# Crystals of space group Pm: longitudinal speed of sound, Young's modulus, Poisson's ratio and transverse speed of sound

The table lists the longitudinal speed of sound, Young's modulus, Poisson's ratio and transverse speed of sound of 14 crystals of space group Pm, calculated with SevenNet-l3i5 in SevenNet.

\begin{tabular}{lrrrr}
\hline
crystal & longitudinal speed of sound (km/s) & Young's modulus (GPa) & Poisson's ratio & transverse speed of sound (km/s) \\
\hline
Sc3AlN4 & 7.91 & 153.7 & 0.3226 & 4.049 \\
ZrHfGeSnO8 & 6.87 & 237.7 & 0.2980 & 3.687 \\
V2W3C2N3 & 6.87 & 407.6 & 0.3125 & 3.585 \\
TiTaNb2O8 & 6.73 & 192.4 & 0.3303 & 3.386 \\
Y3AlN4 & 6.29 & 119.4 & 0.3360 & 3.124 \\
Ca2ZrSnO6 & 6.22 & 115.8 & 0.3334 & 3.109 \\
Si5Sn3 & 4.80 & 71.5 & 0.2825 & 2.645 \\
HfTiCr2N2 & 5.44 & 155.2 & 0.3538 & 2.588 \\
Al7Co4NiPt2 & 5.52 & 131.7 & 0.3832 & 2.404 \\
CoNiPt2Si4 & 5.01 & 134.3 & 0.3704 & 2.275 \\
CoNi2AuSi4 & 5.32 & 102.5 & 0.3961 & 2.204 \\
NiPt4W2Si5 & 4.40 & 115.9 & 0.3968 & 1.822 \\
PdPtSiGe & 4.15 & 80.7 & 0.4043 & 1.664 \\
CoPt3Ge4 & 3.84 & 81.9 & 0.4030 & 1.547 \\
\hline
\end{tabular}

As a rule, the crystals with the higher longitudinal speed of sound are also those whose Young's modulus is higher. The trend does not hold everywhere. Compared with CoNiPt2Si4, Ca2ZrSnO6 has a higher longitudinal speed of sound (6.22 km/s against 5.01 km/s), but its Young's modulus is lower (115.8 GPa against 134.3 GPa). Of the crystals listed, 4 contain nitrogen. Their mean Young's modulus is 209.0 GPa, while that of the others is 126.4 GPa. Among these crystals, the Young's modulus is highest for V2W3C2N3 and lowest for Si5Sn3, at 407.6 GPa and 71.5 GPa respectively.